## Degree of spin polarisation near the Fermi level and density of crystals of three elements

I calculated the degree of spin polarisation near the Fermi level and density of 8 crystals of three elements with PBEsol, using GPAW, and collect the results in the table below.

| crystal | structure | degree of spin polarisation (%) | density (g/cm³) |
|---|---|---|---|
| Fe4Co3Ni | Cmmm | 70.9 | 8.60 |
| Co6NiPt | P4/mmm | 69.9 | 11.31 |
| InFe2Sb | P2_1 | 55.1 | 9.20 |
| Fe3Ag3Se4 | Cm | 45.0 | 6.99 |
| Fe2NiPt | Cmmm | 39.4 | 12.33 |
| VMnC2 | Amm2 | 15.6 | 6.80 |
| TaMnB4 | R3m | 13.8 | 8.91 |
| MnNi2Sb | P6_3/mmc | 8.2 | 8.70 |

I see no systematic connection between the density and the degree of spin polarisation near the Fermi level in these data.